**Exercise: comparing longitudinal speed of sound, shear modulus, minimum optical phonon frequency and density across crystals of three elements**

The following table collects the longitudinal speed of sound, shear modulus, minimum optical phonon frequency and density for 16 crystals of three elements. Every entry comes from a calculation with PET-OMat-S in UPET.

| crystal | structure | longitudinal speed of sound (km/s) | shear modulus (GPa) | min. optical phonon at Γ (cm⁻¹) | density (g/cm³) |
|---|---|---|---|---|---|
| Ti2AlN3 | C2/m | 9.99 | 170.38 | 197.0 | 4.896 |
| MgSiO3 | R-3 | 9.70 | 118.31 | 266.5 | 3.675 |
| NbAl3C4 | Cmmm | 8.93 | 110.78 | 136.1 | 4.498 |
| Mg4MoN4 | P-43m | 8.08 | 78.32 | 171.2 | 3.582 |
| ScVSi4 | F222 | 7.73 | 87.00 | 151.8 | 3.962 |
| TiCrN | P3m1 | 7.34 | 88.08 | 192.8 | 5.759 |
| Nb3WO8 | Cmmm | 7.17 | 91.28 | 95.3 | 6.602 |
| NbW3Si8 | Immm | 6.88 | 152.34 | 145.6 | 8.619 |
| Be4CdSe5 | I-4m2 | 5.03 | 38.79 | 50.4 | 4.632 |
| Hf4CN | Cmmm | 4.89 | 96.31 | 39.5 | 12.863 |
| FeNi3Pt4 | P-4m2 | 4.50 | 81.88 | 78.7 | 15.797 |
| PdPtTe2 | P-3m1 | 3.42 | 18.56 | 51.0 | 10.417 |
| Zn2HgTe3 | Imm2 | 3.20 | 18.65 | 30.9 | 6.221 |
| Au3PdSn4 | P2/m | 2.95 | 15.57 | 29.9 | 10.557 |
| PdPt3Bi8 | R-3 | 2.71 | 16.77 | 16.6 | 12.296 |
| InAuSn2 | P-3m1 | 2.19 | 6.76 | 38.6 | 7.998 |

In most rows, the minimum optical phonon frequency is higher when the longitudinal speed of sound is higher. This is a tendency rather than a strict rule. A departure from this is found for NbAl3C4 and TiCrN. Although the longitudinal speed of sound of NbAl3C4 is higher (8.93 km/s versus 7.34 km/s), its minimum optical phonon frequency is lower (136.1 cm⁻¹ versus 192.8 cm⁻¹). If we sort by longitudinal speed of sound, Ti2AlN3 comes out on top with 9.99 km/s and InAuSn2 ends up last with 2.19 km/s. The 3 crystals that contain palladium have a mean longitudinal speed of sound of 3.03 km/s. For the others, the mean is 6.59 km/s.